Let's start with the table. It holds the minimum direct gap, mean nearest-neighbour distance and ionisation energy of 7 films that contain fluorine, all computed with PBEsol+D3 in SIESTA.

```
crystal      crystal structure    film  minimum direct gap (eV)  mean nearest-neighbour distance (Å)  ionisation energy (eV)
Li4NF(001)              I4_1/a   7.4 Å                    1.308                                1.896                   2.071
BaIF(100)               P4/nmm   6.9 Å                    3.772                                2.873                   4.556
Sn2IF3(110)               Cmcm   8.1 Å                    2.819                                2.368                   5.517
CaCdF4(100)               Pmmn   7.8 Å                    3.928                                2.270                   6.878
ZnF2(110)               rutile  13.6 Å                    3.397                                1.984                   8.162
MgF2(100)               rutile   4.7 Å                    6.502                                1.941                   9.149
NaAsF6(001)              Fm-3m   4.0 Å                    4.918                                1.840                   9.321
```

If you sort by minimum direct gap, the ionisation energy tends to climb along with it. It is a tendency, not a strict rule. One pair that breaks the pattern is BaIF(100) and Sn2IF3(110). The minimum direct gap of BaIF(100) is 3.772 eV and that of Sn2IF3(110) is 2.819 eV, yet the ionisation energy of BaIF(100), 4.556 eV, is lower than the 5.517 eV of Sn2IF3(110). The ionisation energy spans from 2.071 eV for Li4NF(001) up to 9.321 eV for NaAsF6(001).